For 8 point defects in crystals that contain tantalum, the outward shift of the neighbours, density of states near the Fermi level and maximum shift of a host atom were calculated with GPAW at the PBEsol level. The results are given in the table.

```
crystal	crystal structure	defect	mean outward shift of neighbours (Å)	DOS within 0.4 eV of the Fermi level (states/eV per atom)	max. shift of a host atom (Å)
TaWMo	I4mm	Mo-on-W antisite, cell of 27 atoms	0.00	0.4	0.005
ZrTaC2	Pmm2	Ta-on-Zr antisite (site 1 of 3), cell of 24 atoms	-0.04	0.3	0.049
TaNbAsP	Cm	P vacancy (site 1 of 2), cell of 23 atoms	0.01	0.4	0.049
TiTaAl2	Pmmm	Al-on-Ta antisite, cell of 32 atoms	-0.01	0.6	0.072
Ta2Si	I4/mcm	Si vacancy, cell of 23 atoms	-0.07	0.7	0.073
ScTaC2	R-3m	Ta vacancy, cell of 27 atoms	0.10	0.3	0.114
TaSi2	P6_222	Si vacancy, cell of 26 atoms	-0.03	0.3	0.116
Ta2Be	I4/mcm	Be vacancy, cell of 23 atoms	0.02	0.8	0.143
```

No clear relation between the maximum shift of a host atom and the density of states near the Fermi level is apparent in this table.